## Computed density and volume per atom for crystals that contain gallium

Calculations with PET-OMat-S+D3(BJ) in UPET supply the density and volume per atom of 9 crystals that contain gallium, which the following table sets side by side. We take the mean atomic mass straight from each formula rather than from the calculations.

```
crystal	structure	density (g/cm³)	mean atomic mass (u)	volume per atom (Å³)
NbGaO4	Cmmm	5.59	38	11.221
Ga4Te3Se	Pm	5.39	93	28.546
Ga3SbAs2	I-4m2	5.35	80	24.860
Sc5Ga2N7	R-3m	5.10	33	10.749
AlGa3SbAs3	Cm	4.97	73	24.313
Ga4Se3S	Pm	4.79	68	23.754
Ga2Cu2SeS3	Pc	4.79	55	19.160
Sc2Al2GaSb5	Cm	4.39	82	31.115
Al5GaAs6	Pmm2	3.97	55	22.805
```

The volume per atom ranges from 10.749 Å³ for Sc5Ga2N7 up to 31.115 Å³ for Sc2Al2GaSb5. Where the mean atomic mass is higher, the volume per atom tends to be larger too. The trend does not hold for Ga4Te3Se and Sc2Al2GaSb5. The mean atomic mass of Ga4Te3Se (93 u) exceeds that of Sc2Al2GaSb5 (82 u), while the volume per atom of Ga4Te3Se (28.546 Å³) is smaller than the 31.115 Å³ of Sc2Al2GaSb5. The 3 crystals that contain antimony have a mean volume per atom of 26.763 Å³, while the others average 19.372 Å³.